### Minimum direct gaps for a set of crystals that contain oxygen

For 18 crystals that contain oxygen, the table gives the minimum direct gaps as calculated with PBEsol. The calculations were run in GPAW. The mean atomic mass needs no calculation of this kind, since it follows from the formula of each crystal.

```
crystal,structure,mean atomic mass (u),minimum direct gap (eV)
GeSn3O8,P2,46.4,1.288
ZrTi2Pb3O9,P4/mmm,63.5,1.589
Ca2HfPbO6,I4/m,56.2,2.342
AlSbO4,P-42_1m,35.5,2.358
NbGaO4,I-4m2,37.8,1.829
YNbO4,P-42_1m,41.0,2.688
LaCuC2O6,R-3,32.2,1.148
CaSn3Pb2O9,P4mm,63.6,2.087
BaSr4O5,Immm,56.8,2.424
SrHfO3,P4/mbm,62.8,3.760
AlCuW2O8,P2,48.9,0.819
Tl2TeO3,C2/m,97.4,2.285
MgZn2O3,I4/mmm,33.8,2.677
Zn2CdO3,Cm,48.5,0.157
BaCu2O2,I4_1/amd,59.3,1.246
Ti2SnO6,C222,34.5,3.495
KNaI2O8,R-3m,37.0,2.066
SrBiBrO2,Cmcm,81.7,3.391
```

SrHfO3 has the largest minimum direct gap in the table, 3.760 eV, and Zn2CdO3 the smallest, 0.157 eV. Knowing the minimum direct gap of one of these crystals doesn't tell you much about its mean atomic mass. Although CaSn3Pb2O9 and KNaI2O8 are close in minimum direct gap (2.087 eV against 2.066 eV), their mean atomic masses are well apart, at 63.6 u and 37.0 u.